**Computed maximum atomic spin moment, density of states near the Fermi level and Fermi velocity for a set of crystals of the Cu3Au type**

For 8 crystals of the Cu3Au type, the maximum atomic spin moment, density of states near the Fermi level and Fermi velocity were calculated with LDA using PySCF 2.15.1, and the results are collected in the table below. The crystal structures were relaxed beforehand with PBEsol.

| crystal | max. spin moment of an atom (μB) | DOS within 0.2 eV of the Fermi level (states/eV per atom) | mean Fermi velocity (×10⁵ m/s) |
|---|---|---|---|
| GdPt3 | 6.99 | 0.7 | 4.16 |
| FeNi3 | 2.92 | 0.7 | 3.35 |
| Fe3Ge | 2.19 | 0.8 | 2.51 |
| GdIr3 | 7.06 | 1.0 | 4.47 |
| FeCo3 | 2.50 | 1.0 | 3.21 |
| Mn3Pt | 0.59 | 1.2 | 3.49 |
| GdRu3 | 7.09 | 1.3 | 3.97 |
| CoNi3 | 1.77 | 1.5 | 2.36 |

On the whole, the Fermi velocity tends to rise with the maximum atomic spin moment. The tendency does not hold for Fe3Ge and Mn3Pt. The maximum atomic spin moment is 2.19 μB for Fe3Ge and 0.59 μB for Mn3Pt, while the Fermi velocity is 2.51 ×10⁵ m/s and 3.49 ×10⁵ m/s respectively, so the Fermi velocity of Fe3Ge is lower. In terms of maximum atomic spin moment, the extremes are GdRu3 (7.09 μB) and Mn3Pt (0.59 μB).